# Comparison of crystals of space group R-3m that contain oxygen by bulk modulus, elastic constant C33 and elastic constant C11

This entry collects 15 crystals of space group R-3m that contain oxygen. For each one, the bulk modulus, elastic constant C33 and elastic constant C11 were calculated with PET-OMAD-S, and the runs were done in UPET 0.3.1.

```
crystal     bulk modulus (GPa)  C33 (GPa)  C11 (GPa)
CoPdO2                     224        590      325.8
PdIrO2                     204        380      257.9
NaLaO2                     185        258      322.1
CuRhO2                     178        415      208.1
ScAuO2                     148        374      205.1
Mg2GaIn3O8                 144        233      228.7
CuScO2                     143        379      202.5
YCuO2                      124        285      195.4
NaScO2                     105        168      268.2
NaInO2                      93        137      216.2
NaYO2                       85        115      219.5
SrHgO2                      60        188       74.8
VAuO2                       59         29      270.9
Ba2CuClO2                   44         59       69.3
Ba2CuBrO2                   43         61       67.6
```

Looking down the table, you will see that a higher elastic constant C33 mostly comes with a higher bulk modulus, although not in every case. Compare NaLaO2 with CuScO2. The bulk modulus is 185 GPa for NaLaO2 and 143 GPa for CuScO2, so NaLaO2 has the higher bulk modulus. Even so, its elastic constant C33 is lower: 258 GPa against 379 GPa.

Consider NaScO2 168 GPa, NaYO2 115 GPa, NaLaO2 258 GPa. Only one element differs between neighbours, moving down a group, and the elastic constant C33 changes direction along the way. Of all entries, CoPdO2 has the highest elastic constant C33 (590 GPa) and VAuO2 has the lowest elastic constant C33 (29 GPa).